The following table presents calculated values of the Young's modulus, Poisson's ratio, density and Debye temperature for 9 crystals that contain silicon. The calculations were performed in SevenNet 0.13.0 with SevenNet-0.

| crystal | Young's modulus (GPa) | Poisson's ratio | density (g/cm³) | elastic Debye temperature (K) |
|---|---|---|---|---|
| Ag2HgSiTe2SeO (Cm) | 20.00 | 0.37 | 6.153 | 122 |
| Ag2HgSiTeSe2O (Cm) | 23.84 | 0.35 | 6.010 | 137 |
| PdPtSi (half-Heusler) | 112.92 | 0.40 | 11.585 | 251 |
| CoPtSiGe (Pm) | 112.05 | 0.38 | 10.468 | 274 |
| VNiSiGe (Pm) | 127.95 | 0.37 | 6.280 | 381 |
| ZrNbSi4 (C2/m) | 134.03 | 0.35 | 5.142 | 414 |
| Si3Sn3N8 (C2) | 170.37 | 0.31 | 5.237 | 505 |
| SiGeN2O (P2_1) | 165.32 | 0.21 | 3.640 | 602 |
| ZrSi2GeO8 (C2/m) | 319.85 | 0.27 | 4.997 | 782 |

A tendency can be observed for the Poisson's ratio to be higher in crystals whose density is higher, though not without exceptions. Compared with ZrNbSi4, Si3Sn3N8 has the higher density (5.237 g/cm³ against 5.142 g/cm³) and nevertheless the lower Poisson's ratio (0.31 against 0.35), contrary to the tendency. Among the 4 crystals that contain oxygen, the density averages 5.200 g/cm³, whereas the remaining crystals average 7.742 g/cm³. Of the crystals in the table, PdPtSi has the highest density (11.585 g/cm³) and SiGeN2O the lowest (3.640 g/cm³).